The table lists the formation energy and net spin moment per atom of 9 crystals of space group C2/m. All values were calculated with PBEsol in VASP.

| crystal | formation energy (eV/atom) | net moment per atom (μB) |
|---|---|---|
| Fe6Ru | 0.0847 | 2.0 |
| Fe5SnN6 | 0.2354 | 1.0 |
| SrEuGa8 | -0.4662 | 0.7 |
| AlCo2Ni | -0.2110 | 0.7 |
| CaTiMn4Si4 | -0.4373 | 0.7 |
| AlFe2BiO6 | -1.3344 | 0.4 |
| La2MnAlO6 | -3.0469 | 0.4 |
| Na2CeYSe4 | -1.6275 | 0.1 |
| AlInCu2Sn2O8 | -1.4863 | 0.0 |

The formation energy of Fe5SnN6 is the highest in this set, at 0.2354 eV/atom. At the other end, La2MnAlO6 has a formation energy of -3.0469 eV/atom. The net spin moment per atom generally increases with the formation energy. This holds for most, though not necessarily all, of the crystals. Compare AlInCu2Sn2O8 with La2MnAlO6. The formation energy is -1.4863 eV/atom for AlInCu2Sn2O8 and -3.0469 eV/atom for La2MnAlO6. The net spin moment per atom, however, is 0.0 μB for AlInCu2Sn2O8 and 0.4 μB for La2MnAlO6, so that of AlInCu2Sn2O8 is smaller. Splitting the table helps here. The 3 crystals that contain oxygen average -1.9559 eV/atom in formation energy, and the rest average -0.4037 eV/atom.

Whether every crystal listed here can be made is not shown by these calculations. Some are known only on paper.